## Net spin moment per atom and density of states near the Fermi level across films with (001) faces

Below are the net spin moment per atom and density of states near the Fermi level of 17 films with (001) faces. None of these numbers are measured. They come from PBEsol calculations done in FLEUR.

| crystal | crystal structure | film | net moment per atom (μB) | DOS within 0.2 eV of the Fermi level (states/eV per atom) |
|---|---|---|---|---|
| Ir2Ru3O10(001) | – | 8 Å, Ir at the surface | 0.0 | 0.87 |
| Co2PtIr(001) | – | 9 Å, Ir at the surface | 1.2 | 1.40 |
| HfMnAu(001) | – | 12 Å, Mn at the surface | 1.5 | 0.72 |
| CoNi(001) | Fd-3m | 5.2 Å | 1.2 | 1.46 |
| CoPt(001) | – | 9 Å, Pt at the surface | 1.2 | 1.22 |
| MgMnS2(001) | – | 10 Å, Mn at the surface | 1.2 | 0.11 |
| Mn2AlInGe2(001) | – | 12 Å, In at the surface | 0.6 | 0.48 |
| CoO(001) | rock salt | 6.2 Å | 1.4 | 1.70 |
| Mn3Co2O5(001) | – | 11 Å, Co at the surface | 1.8 | 0.61 |
| YMnS2(001) | – | 11 Å, Mn at the surface | 1.1 | 0.42 |
| MnAlGe(001) | – | 12 Å, Al at the surface | 0.7 | 0.53 |
| CoCuAg(001) | – | 11 Å, Ag at the surface | 0.5 | 0.83 |
| FeB(001) | Cmcm | 7.4 Å | 0.7 | 0.79 |
| NbCrC2(001) | – | 9 Å, Cr at the surface | 0.4 | 0.61 |
| Mg3Ni2O5(001) | – | 10 Å, Ni at the surface | 0.3 | 0.26 |
| MnP(001) | Pnma | 11.6 Å | 0.8 | 0.67 |
| CoNi2H3(001) | – | 11 Å, Co at the surface | 0.3 | 0.73 |

Of all the entries, Mn3Co2O5(001) comes out with the largest net spin moment per atom (1.8 μB) and Ir2Ru3O10(001) with the smallest (0.0 μB). In this table there is no clear relation between the density of states near the Fermi level and the net spin moment per atom. A similar density of states near the Fermi level does not mean a similar net spin moment per atom. HfMnAu(001) has 0.72 states/eV per atom and CoNi2H3(001) has 0.73 states/eV per atom, yet the net spin moments per atom are 1.5 μB and 0.3 μB.